**Computed density of states near the Fermi level and work function for films that contain silicon**

This table holds density of states near the Fermi level and work function for 14 films that contain silicon, all calculated in VASP at the PBE level.

```
crystal          crystal structure                     film  DOS within 0.2 eV of the Fermi level (states/eV per atom)  work function (eV)
Pt2SiGe(100)                     –   8 Å, Ge at the surface                                                       0.29                4.92
NbReSi4(100)                  C2/m                    7.9 Å                                                       0.57                4.81
MoSiC2(11-20)                 P3m1                    6.2 Å                                                       0.37                4.53
WSiGe(010)                    Pmmn                    4.0 Å                                                       1.13                4.52
VWSi2Ge2(010)                 Cmmm                    8.0 Å                                                       0.59                4.48
TiSi(110)                rock salt                    5.4 Å                                                       0.82                4.45
MoSiGe(100)                   Cmmm                    4.6 Å                                                       0.66                4.41
Ni2IrRuSi4(010)                  –  12 Å, Ru at the surface                                                       0.38                4.28
TiMoSi4(110)                  F222                    8.2 Å                                                       0.52                4.25
HfNiSi2(100)                Pmn2_1                    7.7 Å                                                       0.41                4.14
Al4SiC2(11-20)                R-3m                    8.9 Å                                                       0.07                4.06
ScTaRu2Si2(100)             Pmn2_1                    4.0 Å                                                       0.70                3.95
TiNiSi(001)                 P4/nmm                   12.4 Å                                                       0.56                3.46
HfPtSi2(010)                Pmc2_1                    6.8 Å                                                       0.69                3.43
```

Within these crystals, density of states near the Fermi level says little about work function. Mean work function: 4.58 eV for the 4 crystals that contain germanium, 4.14 eV for the rest.